Listed below are 12 films that contain gold together with their work function and density of states near the Fermi level. Each value comes from a calculation with r2SCAN in VASP. The structures used here come from an earlier relaxation with PBEsol.

```
crystal	crystal structure	film	work function (eV)	DOS within 0.2 eV of the Fermi level (states/eV per atom)
InAuPdSn(11-20)	P3m1	6.3 Å	4.47	0.485
NiCu4Au2(001)	–	8 Å, Au at the surface	5.01	0.366
YAuPb(110)	half-Heusler	11.9 Å	3.92	0.375
AuSb2(001)	Pa-3	13.3 Å	4.51	0.354
La2ZnAu3(110)	–	8 Å, Zn at the surface	3.22	0.712
ZrAgAu(110)	–	10 Å, Ag at the surface	4.40	0.634
LaAu(010)	Cmcm	22.7 Å	2.72	0.775
Y3Au2(100)	P4/mbm	12.1 Å	3.51	1.080
InAu2Sb(100)	Pmmn	6.5 Å	4.62	0.302
CuAuSb2(10-10)	P-3m1	14.9 Å	4.51	0.302
ScAu2(100)	I4/mmm	5.3 Å	3.95	0.688
Ga2Au(111)	antifluorite	3.5 Å	4.32	0.357
```

In most cases, a higher density of states near the Fermi level goes together with a smaller work function. One exception: NiCu4Au2(001) has a higher density of states near the Fermi level than CuAuSb2(10-10) (0.366 states/eV per atom against 0.302 states/eV per atom), while the work function of NiCu4Au2(001) is larger (5.01 eV against 4.51 eV). Splitting the table by whether the crystals contain antimony gives 3 crystals with a mean density of states near the Fermi level of 0.319 states/eV per atom, and a mean of 0.608 states/eV per atom for the rest.